### Crystals of space group P31m, calculated elastic constant C11, shear modulus, elastic constant C12 and maximum zone-centre phonon frequency without LO shift

The table lists the elastic constant C11, shear modulus, elastic constant C12 and maximum zone-centre phonon frequency without LO shift of 10 crystals of space group P31m, as calculated with SevenNet-l3i5 in SevenNet.

| crystal | C11 (GPa) | shear modulus (GPa) | C12 (GPa) | max. phonon at Γ, no LO shift (cm⁻¹) |
|---|---|---|---|---|
| Tl3As5O9 | 5.5 | 2.5 | 0.6 | 792.5 |
| Rb3As5O9 | 22.8 | 5.9 | 11.8 | 803.1 |
| Ga6Sb3As2P | 80.0 | 23.9 | 32.7 | 319.4 |
| In6Sb3As2P | 66.3 | 16.9 | 33.1 | 296.8 |
| Ga5InAs6 | 93.4 | 27.7 | 37.2 | 227.6 |
| In6AsN5 | 153.8 | 36.6 | 82.0 | 499.1 |
| Sc6AsN5 | 152.7 | 28.4 | 106.5 | 562.5 |
| Al5GaN6 | 352.0 | 111.3 | 132.3 | 717.1 |
| Si5SnC6 | 373.3 | 118.8 | 144.0 | 791.2 |
| Sc5AlN6 | 197.8 | 57.6 | 145.3 | 628.6 |

In general, the elastic constant C12 is higher where the shear modulus is higher. This does not hold for every pair. Ga6Sb3As2P has a higher shear modulus than In6Sb3As2P (23.9 GPa against 16.9 GPa), but a lower elastic constant C12 (32.7 GPa against 33.1 GPa). The highest elastic constant C12 in the table is found for Sc5AlN6 (145.3 GPa), the lowest for Tl3As5O9 (0.6 GPa).